In this section I turn to 7 crystals that contain lanthanum. Their volume per atom, band gap and maximum atomic spin moment, as listed below, come from calculations with LDA that I carried out in the unnamed code. The mean atomic mass in the table is not a result of the calculations. It follows directly from the chemical formula.

```
crystal,structure,volume per atom (Å³),band gap (eV),max. spin moment of an atom (μB),mean atomic mass (u)
LaFeO3,cubic perovskite,10.648,0.00,2.1,48.6
La2MnFeO6,Fm-3m,10.743,0.00,2.4,48.5
La2CoRuO6,Fm-3m,11.260,0.00,1.5,53.4
La2MnRuO6,Fm-3m,11.264,0.00,2.2,53.0
La2Mn3AuSi4,P-4m2,16.712,0.00,2.4,75.2
LaMnCoGe,R3m,17.882,0.00,2.0,81.4
La4Mn7CoGe4,R3m,18.136,0.00,0.9,80.6
```

There is a tendency, though not a strict one, for the mean atomic mass to increase with the volume per atom. Consider La2MnFeO6 and LaFeO3. The volume per atom is 10.743 Å³ for La2MnFeO6 and 10.648 Å³ for LaFeO3, so La2MnFeO6 has the larger volume per atom. Its mean atomic mass, however, is lower: 48.5 u, as against 48.6 u. The volume per atom ranges from 10.648 Å³ for LaFeO3 to 18.136 Å³ for La4Mn7CoGe4.